The table below lists the mean nearest-neighbour distance, bulk modulus and Young's modulus of 13 crystals of space group P2_1/c, all of which I calculated with PET-OMat-S in UPET 0.3.1.

```
crystal    mean nearest-neighbour distance (Å)  bulk modulus (GPa)  Young's modulus (GPa)
SrVAs2                                   2.560                  37                   24.6
SrGa2As2                                 2.643                  40                   60.6
La2SnPbS6                                2.685                  52                   49.2
HfSnS4                                   2.523                  61                   83.8
TiNbS4                                   2.407                  68                  116.6
NiSeS                                    2.305                  87                   97.5
MnTeSe                                   2.474                  96                  147.6
Al2AuPt                                  2.545                 118                   97.3
NiPtAs4                                  2.430                 125                  157.7
ZrO2                                     2.098                 191                  214.4
VWO4                                     1.995                 205                  246.7
HfVO4                                    1.970                 211                  258.8
VO2                                      1.980                 214                  254.4
```

The mean nearest-neighbour distance ranges from 1.970 Å for HfVO4 to 2.685 Å for La2SnPbS6. There is a rough trend in the table. The crystals with a larger mean nearest-neighbour distance usually have a lower Young's modulus. For MnTeSe and NiSeS, the relation is reversed. The mean nearest-neighbour distance of MnTeSe is larger (2.474 Å against 2.305 Å), but its Young's modulus is higher (147.6 GPa against 97.5 GPa).